For 9 crystals of three elements, the volume per atom and effective electron mass given below were obtained from r2SCAN+rVV10 calculations performed with the unnamed plane-wave code.

| crystal | volume per atom (Å³) | electron mass (mₑ) |
|---|---|---|
| ZrTi3O8 (C222) | 12.05 | 0.7 |
| CaPbO3 (R-3) | 14.30 | 0.4 |
| Sr3PbO4 (Amm2) | 17.17 | 0.9 |
| CdPbO2 (P4mm) | 17.53 | 0.4 |
| SnSiO4 (P6_3mc) | 22.14 | 0.5 |
| Ge4Se3S (Pm) | 23.13 | 0.3 |
| In4SeS3 (R3m) | 27.10 | 0.2 |
| Zn2HgTe3 (P1) | 27.22 | 0.1 |
| MgZn4Te5 (I-4m2) | 29.12 | 0.1 |

For most of the crystals, a larger effective electron mass goes together with a smaller volume per atom. An exception is SnSiO4: its effective electron mass (0.5 mₑ) is larger than that of CaPbO3 (0.4 mₑ), yet its volume per atom (22.14 Å³) is larger than that of CaPbO3 (14.30 Å³).